The following table gives the volume per atom and density of 10 crystals with the spinel structure that contain sulfur, as calculated with PET-OMat-S in UPET 0.3.1. Unlike the other columns, the mean atomic mass was derived from the formula of each crystal rather than calculated.

\begin{tabular}{lrrr}
\hline
crystal & volume per atom (Å³) & density (g/cm³) & mean atomic mass (u) \\
\hline
LiTi2S4 & 18.7 & 2.9 & 33 \\
MgCr2S4 & 19.0 & 3.2 & 37 \\
MnCr2S4 & 18.5 & 3.7 & 41 \\
V2CuS4 & 17.2 & 4.1 & 42 \\
Cr2CuS4 & 17.0 & 4.1 & 42 \\
ZnCr2S4 & 18.1 & 3.9 & 43 \\
ZnFe2S4 & 16.1 & 4.5 & 44 \\
ZnCo2S4 & 16.0 & 4.6 & 44 \\
MgIn2S4 & 23.1 & 3.9 & 55 \\
NiRh2S4 & 16.4 & 5.7 & 56 \\
\hline
\end{tabular}

The volume per atom ranged from 16.0 Å³ for ZnCo2S4 to 23.1 Å³ for MgIn2S4. A tendency was apparent for the density to be lower in crystals whose volume per atom was larger. This did not hold for MgIn2S4 and LiTi2S4. The volume per atom of MgIn2S4, 23.1 Å³, exceeded that of LiTi2S4, 18.7 Å³, but the density of MgIn2S4 was higher, at 3.9 g/cm³ against 2.9 g/cm³. The greater volume per atom of MgIn2S4 was outweighed by the mass of its atoms, which averaged 55 u against 33 u for LiTi2S4, and this made MgIn2S4 the denser crystal. Separating the 3 crystals that contain zinc from the others gave a mean volume per atom of 16.7 Å³ for the former and 18.6 Å³ for the latter.